The table below lists the volume per atom and density of 12 crystals that contain tin, calculated with PET-OMat-S in UPET 0.3.1. Unlike the other columns, the mean atomic mass followed directly from the formula.

| crystal | volume per atom (Å³) | density (g/cm³) | mean atomic mass (u) |
|---|---|---|---|
| CaCo2SnO6 (R32) | 10.32 | 6.00 | 37.3 |
| AlFe2Sn (P-3m1) | 13.66 | 7.82 | 64.3 |
| SrCaSn2O6 (P4/mmm) | 13.68 | 5.60 | 46.1 |
| Mg2SnF6 (P-62m) | 14.19 | 3.66 | 31.3 |
| SiSn2CO8 (C2) | 14.20 | 3.95 | 33.8 |
| SnC (Pmma) | 18.68 | 5.81 | 65.4 |
| CuAuSn2 (P-3m1) | 21.62 | 9.56 | 124.5 |
| ZrPdSn (half-Heusler) | 21.73 | 8.06 | 105.5 |
| HfSnSe4 (P-4m2) | 25.68 | 6.61 | 102.2 |
| Ge3Sn (P3m1) | 27.04 | 5.17 | 84.1 |
| Sn2Pb2TeSe3 (I4/mmm) | 30.42 | 6.93 | 127.0 |
| Sn3PbTe4 (Pm-3m) | 33.59 | 6.63 | 134.2 |

The volume per atom was largest for Sn3PbTe4 (33.59 Å³) and smallest for CaCo2SnO6 (10.32 Å³). As a tendency, a higher mean atomic mass went with a larger volume per atom in this table. Comparing AlFe2Sn with SiSn2CO8 gave an exception. AlFe2Sn had a higher mean atomic mass, 64.3 u against 33.8 u, and still a volume per atom that was smaller, 13.66 Å³ against 14.20 Å³. Averaged over the 3 crystals that contain oxygen, the volume per atom was 12.73 Å³. For the remaining crystals the mean was 22.96 Å³. Whether all of these crystals can actually be made was not shown by the calculations, and some exist only on paper.